Minimum direct gap and mean nearest-neighbour distance of crystals that contain aluminium

The values in this table are minimum direct gap and mean nearest-neighbour distance for 8 crystals that contain aluminium, calculated in VASP at the rSCAN level.

```
crystal,minimum direct gap (eV),mean nearest-neighbour distance (Å)
AlInAs2 (R3m),1.0,2.50
Al3In2As3P2 (R3m),1.3,2.46
Al2GaSbP2 (Imm2),1.1,2.43
GaAlP2 (Pmc2_1),1.9,2.36
YAlInN3 (Imm2),1.8,2.17
ScAlN2 (P3m1),3.6,1.94
AlInCu2O4 (P-3m1),1.8,1.90
AlBN2 (P3m1),5.7,1.64
```

If you compare mean nearest-neighbour distances and minimum direct gaps, the crystals with the larger mean nearest-neighbour distances mostly have the smaller minimum direct gaps. The trend does not hold everywhere. GaAlP2 has a larger mean nearest-neighbour distance than AlInCu2O4 (2.36 Å vs. 1.90 Å), and still its minimum direct gap (1.9 eV) is larger than that of AlInCu2O4 (1.8 eV). Of all the entries, AlInAs2 comes out with the largest mean nearest-neighbour distance (2.50 Å) and AlBN2 with the smallest (1.64 Å).